## Sheets that contain tin, calculated in-plane Young's modulus and mean nearest-neighbour distance

The table below lists the in-plane Young's modulus and mean nearest-neighbour distance of 8 sheets that contain tin, calculated with PBE in VASP.

| crystal | in-plane Young's modulus (N/m) | mean nearest-neighbour distance (Å) |
|---|---|---|
| GeSnO4 | 129.4 | 1.98 |
| SnBrN | 112.3 | 2.36 |
| ZrHfSnS6 | 62.2 | 2.57 |
| ZrSn2S6 | 54.5 | 2.59 |
| Sn2SeS3 | 62.4 | 2.62 |
| GeSnSe4 | 59.7 | 2.63 |
| Sn2SeS | 26.8 | 2.68 |
| SnTe2 | 17.6 | 2.98 |

Of all entries, SnTe2 had the largest mean nearest-neighbour distance (2.98 Å) and GeSnO4 the smallest (1.98 Å). Crystals with a higher in-plane Young's modulus generally had a smaller mean nearest-neighbour distance. Against the tendency, Sn2SeS3 shows a higher in-plane Young's modulus than ZrHfSnS6 (62.4 N/m vs. 62.2 N/m), while its mean nearest-neighbour distance is larger (2.62 Å vs. 2.57 Å).